### Calculated effective electron mass, transverse speed of sound and shear modulus of crystals of space group C2/m that contain oxygen

Set: 6 crystals of space group C2/m that contain oxygen. Quantities: effective electron mass, transverse speed of sound and shear modulus. Source: PBEsol calculations in GPAW.

| crystal | electron mass (mₑ) | transverse speed of sound (km/s) | shear modulus (GPa) |
|---|---|---|---|
| Sr2HfSnO6 | 0.4 | 3.37 | 79.92 |
| AlInCu2O4 | 0.5 | 2.97 | 52.01 |
| Ca2BiSbO6 | 0.6 | 2.89 | 50.68 |
| Sr2BiSbO6 | 0.4 | 2.58 | 45.45 |
| ScInCu2O4 | 0.5 | 2.64 | 38.62 |
| Ta2O5 | 0.7 | 2.06 | 24.72 |

The transverse speed of sound spans from 2.06 km/s for Ta2O5 to 3.37 km/s for Sr2HfSnO6. A higher shear modulus usually goes with a higher transverse speed of sound in this table. The trend fails for Sr2BiSbO6 against ScInCu2O4. Shear modulus: 45.45 GPa and 38.62 GPa. Transverse speed of sound: 2.58 km/s and 2.64 km/s. The transverse speed of sound of Sr2BiSbO6 is lower despite the higher shear modulus.